Crystals of space group Fm-3m: calculated effective electron mass and lattice parameter a

Here we give the effective electron mass and lattice parameter a for 11 crystals of space group Fm-3m. These are calculated values, obtained with optB88-vdW in SIESTA. The mean atomic mass depends only on the formula, so it is not a result of the calculations.

| crystal | mean atomic mass (u) | electron mass (mₑ) | a (Å) |
|---|---|---|---|
| Na2SnCl6 | 41.9 | 0.387 | 9.869 |
| Ba2ZrPbO6 | 66.9 | 0.349 | 8.572 |
| Ba2TiPbO6 | 62.6 | 0.347 | 8.375 |
| Ba2ZrTiO6 | 51.0 | 0.615 | 8.230 |
| Ba2TiSnO6 | 53.7 | 0.444 | 8.216 |
| Ba2HfTiO6 | 59.7 | 0.650 | 8.214 |
| Sr2ScNbO6 | 40.9 | 0.594 | 8.137 |
| Ba2RuH6 | 42.4 | 1.092 | 8.023 |
| Sr2RuH6 | 31.4 | 0.730 | 7.589 |
| Ca2RuH6 | 20.8 | 0.709 | 7.186 |
| Mg2RuH6 | 17.3 | 0.739 | 6.640 |

Where the lattice parameter a is larger, the effective electron mass is usually smaller. The rule does not hold for every pair. Although Na2SnCl6 has the larger lattice parameter a (9.869 Å, compared with 8.375 Å for Ba2TiPbO6), its effective electron mass of 0.387 mₑ is larger than the 0.347 mₑ of Ba2TiPbO6. The effective electron mass shows no consistent direction down the group in Mg2RuH6 0.739 mₑ, Ca2RuH6 0.709 mₑ, Sr2RuH6 0.730 mₑ, Ba2RuH6 1.092 mₑ.